## Transverse speed of sound, elastic constant C11, elastic constant C12 and minimum optical phonon frequency of elemental crystals, calculated values

The following table reports calculated transverse speed of sound, elastic constant C11, elastic constant C12 and minimum optical phonon frequency for 6 elemental crystals. The calculations were made with LDA, and CP2K 2026.2 was used throughout.

| crystal | transverse speed of sound (km/s) | C11 (GPa) | C12 (GPa) | min. optical phonon at Γ (cm⁻¹) |
|---|---|---|---|---|
| Te (P3_221) | 1.95 | 60 | 15.1 | 79.7 |
| Ge (I4_1/amd) | 3.18 | 155 | 18.9 | 73.0 |
| Sn (P6_3/mmc) | 2.16 | 87 | 29.4 | 31.7 |
| Si (R-3) | 5.02 | 194 | 43.9 | 131.0 |
| Al (hcp) | 2.65 | 127 | 63.9 | 146.6 |
| Co (hcp) | 3.63 | 445 | 208.7 | 167.2 |

At the upper end of the range in transverse speed of sound stands Si, with 5.02 km/s. At the lower end stands Te, with 1.95 km/s. A tendency is apparent: the transverse speed of sound is mostly higher in those crystals where the elastic constant C11 is higher. An exception is found in Co and Si. The elastic constant C11 of Co is higher (445 GPa against 194 GPa), but its transverse speed of sound, at 3.63 km/s, is lower than that of Si, at 5.02 km/s.